The following table gives 16 crystals of space group R3 together with their density of states near the Fermi level and mean nearest-neighbour distance, as obtained from PBEsol calculations run in GPAW.

```
crystal     DOS within 0.2 eV of the Fermi level (states/eV per atom)  mean nearest-neighbour distance (Å)
Ti3AlO6                                                          0.59                                 1.94
MnCr3Si4                                                         0.93                                 2.29
Co3WSi3Ge                                                        0.74                                 2.33
CoNi3Si4                                                         0.27                                 2.34
Co3PdSi4                                                         0.43                                 2.34
FePt3Si4                                                         0.45                                 2.41
MnRu3Ge4                                                         0.72                                 2.44
LiCuBi2S6                                                        0.68                                 2.45
NbCr2AlSe6                                                       0.32                                 2.49
Nb3V3GaGe                                                        1.57                                 2.50
Al4NiAg3                                                         0.27                                 2.54
Nb3AlCuMo3                                                       1.03                                 2.55
TiW                                                              0.94                                 2.57
In4AgAu3                                                         0.28                                 2.81
AgAu3Sn4                                                         0.44                                 2.84
InAgAu4                                                          0.30                                 2.90
```

There is no obvious tendency connecting density of states near the Fermi level and mean nearest-neighbour distance in this table, so one cannot be used to guess the other. Of all the crystals in the table, InAgAu4 has the largest mean nearest-neighbour distance, at 2.90 Å, and Ti3AlO6 the smallest mean nearest-neighbour distance, at 1.94 Å. It should be kept in mind that these calculations cannot show whether each crystal can be made. Some exist only on paper.